Using the unnamed code with r2SCAN, we obtained the isotopically pure lattice thermal conductivity at 300 K, maximum zone-centre phonon frequency without LO shift and mean nearest-neighbour distance of 13 crystals that contain antimony, listed in the table below. Unlike the other columns, the mean atomic mass comes from the formula and not from the calculations.

\begin{tabular}{lrrrr}
\hline
crystal & lattice thermal conductivity at 300 K, single isotopes (W/(m K)) & max. phonon at Γ, no LO shift (cm⁻¹) & mean atomic mass (u) & mean nearest-neighbour distance (Å) \\
\hline
In6Sb5P (Pmm2) & 9.6 & 295 & 110.7 & 2.75 \\
ZnSnSb2 (P-4m2) & 15.1 & 198 & 106.9 & 2.69 \\
In2SbAs (Pmn2\_1) & 11.4 & 212 & 106.6 & 2.69 \\
In7Sb3As4 (R3m) & 10.2 & 215 & 104.9 & 2.69 \\
In3Sb2P (Imm2) & 12.3 & 303 & 103.2 & 2.66 \\
In4SbAs3 (Amm2) & 13.5 & 212 & 100.7 & 2.67 \\
AlGa2In2Sb5 (I-4m2) & 14.2 & 320 & 100.5 & 2.71 \\
AlIn2Sb2As (P3m1) & 13.1 & 346 & 95.8 & 2.64 \\
Zn2SiGeSb4 (I-4) & 17.6 & 332 & 89.8 & 2.61 \\
Ga7Sb2As4P (R3m) & 21.4 & 354 & 75.9 & 2.46 \\
Ga3SbP2 (P3m1) & 25.8 & 366 & 65.5 & 2.40 \\
Al5Sb3P2 (R3m) & 27.2 & 440 & 56.2 & 2.49 \\
Mg2SbN3 (Cmc2\_1) & 41.2 & 741 & 35.4 & 2.01 \\
\hline
\end{tabular}

Crystals with a higher isotopically pure lattice thermal conductivity at 300 K mostly have a lower mean atomic mass. ZnSnSb2 and In3Sb2P go against this tendency. ZnSnSb2 has the higher isotopically pure lattice thermal conductivity at 300 K (15.1 W/(m K) against 12.3 W/(m K)), yet its mean atomic mass, 106.9 u, is higher than that of In3Sb2P, 103.2 u.

Averaged over the 7 crystals that contain indium, the isotopically pure lattice thermal conductivity at 300 K is 12.0 W/(m K). The remaining crystals average 24.7 W/(m K). At the top of the isotopically pure lattice thermal conductivity at 300 K range stands Mg2SbN3 with 41.2 W/(m K). At the bottom stands In6Sb5P with 9.6 W/(m K).